I ran optB86b-vdW calculations in VASP 6.6.1 for 11 crystals of two elements, and the table collects their densities of states near the Fermi level. Structure relaxation was done earlier with PBE, and I kept those structures here. The mean atomic mass is not a calculated result. It follows from the formula.

```json
[
  {"crystal": "SiSn", "structure": "I-4m2", "DOS within 0.2 eV of the Fermi level (states/eV per atom)": 0.42, "mean atomic mass (u)": 73},
  {"crystal": "MgPb", "structure": "R-3m", "DOS within 0.2 eV of the Fermi level (states/eV per atom)": 0.32, "mean atomic mass (u)": 116},
  {"crystal": "MoP", "structure": "WC type", "DOS within 0.2 eV of the Fermi level (states/eV per atom)": 0.41, "mean atomic mass (u)": 63},
  {"crystal": "Ti2N", "structure": "rutile", "DOS within 0.2 eV of the Fermi level (states/eV per atom)": 0.50, "mean atomic mass (u)": 37},
  {"crystal": "AlIr", "structure": "P3m1", "DOS within 0.2 eV of the Fermi level (states/eV per atom)": 0.52, "mean atomic mass (u)": 110},
  {"crystal": "SnP", "structure": "I4mm", "DOS within 0.2 eV of the Fermi level (states/eV per atom)": 0.26, "mean atomic mass (u)": 75},
  {"crystal": "NiCu", "structure": "R-3m", "DOS within 0.2 eV of the Fermi level (states/eV per atom)": 0.88, "mean atomic mass (u)": 61},
  {"crystal": "Ta2H", "structure": "C2/m", "DOS within 0.2 eV of the Fermi level (states/eV per atom)": 0.53, "mean atomic mass (u)": 121},
  {"crystal": "WPb2", "structure": "P6_222", "DOS within 0.2 eV of the Fermi level (states/eV per atom)": 0.68, "mean atomic mass (u)": 199},
  {"crystal": "ScRu", "structure": "CsCl type", "DOS within 0.2 eV of the Fermi level (states/eV per atom)": 0.95, "mean atomic mass (u)": 73},
  {"crystal": "NbN", "structure": "NiAs type", "DOS within 0.2 eV of the Fermi level (states/eV per atom)": 0.20, "mean atomic mass (u)": 53}
]
```

Density of states near the Fermi level ranges from 0.20 states/eV per atom for NbN up to 0.95 states/eV per atom for ScRu. I see no clear relation between mean atomic mass and density of states near the Fermi level in this table.